### Crystals that contain oxygen compared by effective hole mass, band gap and effective electron mass

For 6 crystals that contain oxygen, the effective hole mass, band gap and effective electron mass were computed at the LDA level with CP2K. The table gives the results. All crystals entered the calculations in structures previously relaxed with rev-vdW-DF2. The mean atomic mass is not a result of the calculations. It follows directly from the formula.

| crystal | structure | mean atomic mass (u) | hole mass (mₑ) | band gap (eV) | electron mass (mₑ) |
|---|---|---|---|---|---|
| PbO | Cmce | 111.6 | 2.084 | 1.5 | 0.3 |
| Pb3P2O8 | R-3m | 62.4 | 1.761 | 3.0 | 0.5 |
| NiH2O2 | P-3m1 | 18.5 | 1.294 | 0.9 | 1.5 |
| CdSn3O4 | P4mm | 66.6 | 0.914 | 0.5 | 0.9 |
| SnO | Cmce | 67.4 | 0.824 | 1.2 | 0.3 |
| Tl4O3 | P2_1/m | 123.6 | 0.616 | 0.6 | 0.3 |

No crystal in the table exceeds the band gap of Pb3P2O8, and none falls below that of CdSn3O4. In most pairs of crystals, the one with the larger effective hole mass also has the larger band gap. An exception appears between PbO (effective hole mass 2.084 mₑ, band gap 1.5 eV) and Pb3P2O8 (effective hole mass 1.761 mₑ, band gap 3.0 eV). The effective hole mass is larger for PbO, but its band gap is smaller.